Take 8 crystals that contain arsenic. Their density and mean nearest-neighbour distance, as listed below, were obtained from PBE calculations in CP2K. The mean atomic mass is the exception among the columns. It follows from the formula alone.

| crystal | structure | density (g/cm³) | mean nearest-neighbour distance (Å) | mean atomic mass (u) |
|---|---|---|---|---|
| InBAsP | R3m | 4.9 | 2.2254 | 57.9 |
| Al4Tl4Sb3AsP4 | P3m1 | 5.5 | 2.5881 | 93.1 |
| Al4SbAs3 | Cm | 3.7 | 2.5080 | 56.8 |
| Ga4AsP3 | Cm | 4.3 | 2.3966 | 55.8 |
| Al2Ga3Sb2As3 | Imm2 | 4.6 | 2.5313 | 73.1 |
| Hf3Ru3BiAsP | P-6 | 12.2 | 2.5762 | 128.2 |
| Ga5InAs5P | P3m1 | 4.9 | 2.4974 | 72.4 |
| GaIn3AsP3 | R3m | 4.6 | 2.5285 | 72.8 |

Now compare the mean atomic mass with the mean nearest-neighbour distance. Crystals whose mean atomic mass is higher mostly have a larger mean nearest-neighbour distance too. This is a tendency, not a strict rule. InBAsP and Al4SbAs3 break the pattern. The mean atomic mass of InBAsP is higher: 57.9 u against 56.8 u. But its mean nearest-neighbour distance is smaller: 2.2254 Å against 2.5080 Å. Al4Tl4Sb3AsP4 has the largest mean nearest-neighbour distance here, 2.5881 Å. InBAsP has the smallest, 2.2254 Å. With PBE, volumes are usually a bit larger than measured. The densities are therefore slightly low.